Calculations with PET-MAD-S 1.6 in UPET 0.3.1 provide the surface energy and mean nearest-neighbour distance of 10 films that contain indium, which are set out in the table below.

| crystal | crystal structure | film | surface energy (J/m²) | mean nearest-neighbour distance (Å) |
|---|---|---|---|---|
| In2BiP(11-20) | R3m | 4.4 Å | 0.340 | 2.61 |
| InSb(110) | zinc blende | 11.7 Å | 0.468 | 2.82 |
| In2Ag(101) | I4/mcm | 6.5 Å | 0.577 | 2.85 |
| AlIn2As3(100) | Imm2 | 8.4 Å | 0.637 | 2.50 |
| MgAl2InSi2(100) | Pmn2_1 | 6.0 Å | 0.737 | 2.64 |
| AlGa2InP4(010) | Cm | 7.8 Å | 0.746 | 2.35 |
| InSe(010) | Pnnm | 11.1 Å | 0.769 | 2.69 |
| GaInN2(11-20) | R-3m | 6.3 Å | 1.488 | 2.00 |
| Sc3InN4(11-20) | R-3m | 8.1 Å | 2.720 | 2.14 |
| Sc4AlInN6(010) | Pmmn | 14.2 Å | 2.879 | 2.12 |

- Of all the crystals listed, Sc4AlInN6(010) shows the highest surface energy (2.879 J/m²), while the lowest surface energy belongs to In2BiP(11-20) (0.340 J/m²).
- Looking across the table, the mean nearest-neighbour distance is mostly smaller where the surface energy is higher, even if this does not hold for every pair of crystals.
- The comparison between InSe(010) and AlIn2As3(100) does not fit this picture. The surface energy of InSe(010) is 0.769 J/m², higher than the 0.637 J/m² of AlIn2As3(100), but the mean nearest-neighbour distance of InSe(010) is larger, at 2.69 Å compared with 2.50 Å.
- The mean surface energy is 2.362 J/m² among the 3 crystals that contain nitrogen and 0.611 J/m² among those that do not.